### Band gap, ionisation energy and electron affinity of films that contain caesium: calculated values

Below are the band gap, ionisation energy and electron affinity of 6 films that contain caesium, all calculated with SCAN using VASP. The crystal structures used here had been relaxed beforehand with PBEsol.

\begin{tabular}{lrrrrr}
\hline
crystal & crystal structure & film & band gap (eV) & ionisation energy (eV) & electron affinity (eV) \\
\hline
CsVBr3(11-20) & P6\_3/mmc & 7.5 Å & 1.7 & 3.864 & 2.126 \\
CsI3(010) & Pnma & 13.6 Å & 2.1 & 5.887 & 3.775 \\
Cs2ZrI6(111) & Fm-3m & 13.3 Å & 2.2 & 5.842 & 3.670 \\
CsI(110) & rock salt & 5.4 Å & 4.5 & 5.610 & 1.117 \\
CsBr(110) & CsCl type & 9.0 Å & 4.6 & 5.430 & 0.810 \\
CsCNO(100) & Pnma & 11.7 Å & 5.0 & 6.115 & 1.157 \\
\hline
\end{tabular}

The electron affinity and the band gap tend to move in opposite directions in this set. An exception to this is CsI3(010). Its electron affinity (3.775 eV) is larger than that of CsVBr3(11-20) (2.126 eV), yet its band gap (2.1 eV) is larger than the 1.7 eV of CsVBr3(11-20). Averaged over the 3 crystals that contain iodine, the electron affinity is 2.854 eV. For the rest it is 1.364 eV.